The table below lists the minimum direct gaps of 18 crystals of three elements, calculated with HSE06+D3(BJ) in VASP. The structures used here are those obtained from a relaxation with PBEsol. The mean atomic mass is derived from the formula alone and does not come from the calculations.

| crystal | mean atomic mass (u) | minimum direct gap (eV) |
|---|---|---|
| ZnHgO2 (P3m1) | 74 | 0.39 |
| ZnSnSb2 (I-42d) | 107 | 0.58 |
| MgSnN2 (P3m1) | 43 | 0.73 |
| In2AsP (P3m1) | 84 | 0.91 |
| LiSbTe2 (R-3m) | 96 | 1.07 |
| LiZnSb (P6_3mc) | 65 | 1.10 |
| AgAu2N (P4/mmm) | 129 | 1.10 |
| CuBiS2 (Pnma) | 84 | 1.41 |
| GaInN2 (P3m1) | 53 | 1.44 |
| RbAgS (P4/nmm) | 75 | 1.77 |
| LiBiCl6 (R-3) | 54 | 1.78 |
| Cd3SeS2 (I-4m2) | 80 | 1.92 |
| Zn5HgS6 (P3m1) | 60 | 2.08 |
| Mg2TeSe (Pmn2_1) | 64 | 2.85 |
| RbLiS (P4/nmm) | 41 | 4.11 |
| ZnBeS2 (P-4m2) | 35 | 4.17 |
| Mg3ZnO4 (P4/mmm) | 25 | 5.31 |
| BeSO4 (I-4) | 18 | 9.21 |

Crystals with a larger minimum direct gap tend to have a lower mean atomic mass. Cd3SeS2 and MgSnN2 run against this tendency. Cd3SeS2 has the larger minimum direct gap of the two (1.92 eV against 0.73 eV), yet its mean atomic mass is higher (80 u against 43 u). The same departure is seen for AgAu2N relative to ZnHgO2. Although AgAu2N has the larger minimum direct gap (1.10 eV against 0.39 eV for ZnHgO2), its mean atomic mass, 129 u, is higher than that of ZnHgO2, which is 74 u. The mean minimum direct gap is 4.97 eV among the 3 crystals that contain oxygen and 1.80 eV among those that do not.